Surface energy and mean nearest-neighbour distance of films with (001) faces from calculation

In the following table you will find 8 films with (001) faces together with their surface energy and mean nearest-neighbour distance. All of these numbers were calculated with PET-OMat-S in UPET 0.3.1.

| crystal | crystal structure | film | surface energy (J/m²) | mean nearest-neighbour distance (Å) |
|---|---|---|---|---|
| Cs2Mo(001) | Pnma | 6.3 Å | 0.1 | 4.0163 |
| MgTe(001) | rock salt | 11.9 Å | 0.2 | 2.8759 |
| Li2AgSn2(001) | I4_1/amd | 14.9 Å | 0.9 | 2.7792 |
| W2MoSi4Ge2(001) | C2 | 13.4 Å | 1.2 | 2.5236 |
| ScN(001) | rock salt | 11.3 Å | 1.2 | 2.2054 |
| MgO(001) | rock salt | 8.4 Å | 0.9 | 2.1199 |
| Ti2N(001) | rutile | 6.1 Å | 2.5 | 1.9853 |
| SiO2(001) | P4_32_12 | 7.0 Å | 1.9 | 1.5895 |

Crystals with a larger mean nearest-neighbour distance mostly have a lower surface energy. The tendency does not hold for W2MoSi4Ge2(001) and MgO(001). The mean nearest-neighbour distance of W2MoSi4Ge2(001) is 2.5236 Å and that of MgO(001) is 2.1199 Å, but the surface energy of W2MoSi4Ge2(001), 1.2 J/m², is higher than the 0.9 J/m² of MgO(001). I find the largest mean nearest-neighbour distance for Cs2Mo(001), 4.0163 Å, and the smallest for SiO2(001), 1.5895 Å.